### Sulfur-doped crystals that contain phosphorus: change in volume per atom, distance to the site's neighbours and maximum gap near the Fermi level

The table below lists the change in volume per atom, distance to the site's neighbours and maximum gap near the Fermi level of 8 sulfur-doped crystals that contain phosphorus, all calculated with PBEsol in VASP.

| crystal | crystal structure | defect | change in volume (%) | mean distance to neighbours (Å) | max. gap near the Fermi level (eV) |
|---|---|---|---|---|---|
| AlP | zinc blende | S-doped, cell of 32 atoms | -0.583 | 2.4345 | 1.4 |
| B6AsP5 | Cm | S-doped, cell of 36 atoms | -0.185 | 1.9793 | 1.1 |
| B3AsP2 | Imm2 | S-doped, cell of 30 atoms | -1.244 | 1.9947 | 1.0 |
| Ga2AsP | R3m | S-doped, cell of 28 atoms | 0.187 | 2.4405 | 1.0 |
| Al6SbAsP4 | Cm | S-doped, cell of 36 atoms | -0.196 | 2.4417 | 0.9 |
| Be2SiGeP4 | I-4 | S-doped, cell of 32 atoms | -0.227 | 2.2646 | 0.6 |
| AlGaIn4As2P4 | C222 | S-doped, cell of 24 atoms | 0.181 | 2.6209 | 0.5 |
| LiCrPBr | P3m1 | S-doped, cell of 36 atoms | -1.794 | 2.5512 | 0.3 |

Of all the crystals here, S-doped AlGaIn4As2P4 has the largest distance to the site's neighbours (2.6209 Å), while S-doped B6AsP5 has the smallest (1.9793 Å). Crystals with a larger distance to the site's neighbours tend to have a smaller maximum gap near the Fermi level.

You can see an exception in S-doped AlP and S-doped B3AsP2: S-doped AlP has the larger distance to the site's neighbours of the two, 2.4345 Å compared with 1.9947 Å, and still its maximum gap near the Fermi level (1.4 eV) is larger than that of S-doped B3AsP2 (1.0 eV). You will find one more exception when you look at S-doped Ga2AsP and S-doped Be2SiGeP4: the distance to the site's neighbours of S-doped Ga2AsP is larger, 2.4405 Å against 2.2646 Å, while its maximum gap near the Fermi level is still larger, 1.0 eV compared with 0.6 eV. In distance to the site's neighbours, S-doped AlP and S-doped Al6SbAsP4 hardly differ (2.4345 Å against 2.4417 Å). In maximum gap near the Fermi level, however, they do: 1.4 eV for S-doped AlP, 0.9 eV for S-doped Al6SbAsP4.